This table collects the calculated refractive index at 589 nm and onset of strong absorption of 11 crystals of three elements. VASP 6.6.1 serves for all calculations, which use r2SCAN.

\begin{tabular}{lrr}
\hline
crystal & refractive index at 589 nm & onset of absorption above 10 per μm (eV) \\
\hline
Ca4H3F5 (P-43m) & 1.629 & 5.7 \\
NaCdF3 (cubic perovskite) & 1.422 & 5.5 \\
BaSnO3 (cubic perovskite) & 2.196 & 5.5 \\
Ta2ZnO6 (P4\_2/mnm) & 2.372 & 4.0 \\
B2AsP (P-4m2) & 3.201 & 3.6 \\
VTlF8 (Amm2) & 1.954 & 3.5 \\
Al2TeS2 (I4\_1md) & 2.524 & 3.4 \\
CuBSe2 (I-42d) & 3.410 & 2.7 \\
Pb3Te2Se (I4/mmm) & 6.468 & 1.5 \\
In12FeOs3 (Amm2) & 4.729 & 1.0 \\
Ca3SiO (Pm-3m) & 2.933 & 0.5 \\
\hline
\end{tabular}

A higher refractive index at 589 nm mostly goes with a lower onset of strong absorption in this set. The trend does not hold for Ta2ZnO6 and VTlF8. Although the refractive index at 589 nm of Ta2ZnO6 is higher (2.372 against 1.954), its onset of strong absorption is higher (4.0 eV against 3.5 eV). We find a further counterexample in B2AsP and Al2TeS2. With 3.201, B2AsP has the higher refractive index at 589 nm, while Al2TeS2 reaches 2.524. The onset of strong absorption of B2AsP, however, is higher, at 3.6 eV compared with 3.4 eV for Al2TeS2. Ca4H3F5 has the highest onset of strong absorption in the table (5.7 eV), and Ca3SiO has the lowest onset of strong absorption (0.5 eV). Averaged over the 3 crystals that contain fluorine, the onset of strong absorption is 4.9 eV. The other crystals give a mean of 2.8 eV.